Crystals that contain palladium: net spin moment per atom and volume per atom

We calculate the net spin moment per atom and volume per atom of 8 crystals that contain palladium with PBE, running VASP 6.6.1, and collect the results in this table. The mean atomic mass column needs only the formula of each crystal, not a calculation.

```
crystal       structure  net moment per atom (μB)  mean atomic mass (u)  volume per atom (Å³)
Co3NiPdPt          Pmm2                      1.15                 89.50                  12.6
MnPd3Rh3P4         Amm2                      0.00                 73.35                  14.3
Fe2Co7Pd           P3m1                      1.66                 63.06                  11.6
Ni12Pd8W3Si6      Fm-3m                      0.00                 78.47                  13.2
Ca2FePd2Sb4      I4/mmm                      0.00                 92.88                  23.3
Fe8Co5Pd3          Cmm2                      2.01                 66.29                  12.5
FeCoPd2            Cmmm                      1.40                 81.90                  13.6
Mn5In4Pd10Sb       R-3m                      1.06                 96.00                  16.6
```

Crystals with a larger net spin moment per atom mostly have a smaller volume per atom. The tendency does not hold for Mn5In4Pd10Sb and Ni12Pd8W3Si6. Although Mn5In4Pd10Sb has a larger net spin moment per atom (1.06 μB, against 0.00 μB for Ni12Pd8W3Si6), its volume per atom of 16.6 Å³ is larger than the 13.2 Å³ of Ni12Pd8W3Si6.

Measured volumes are usually slightly smaller than those from PBE, and measured densities slightly higher.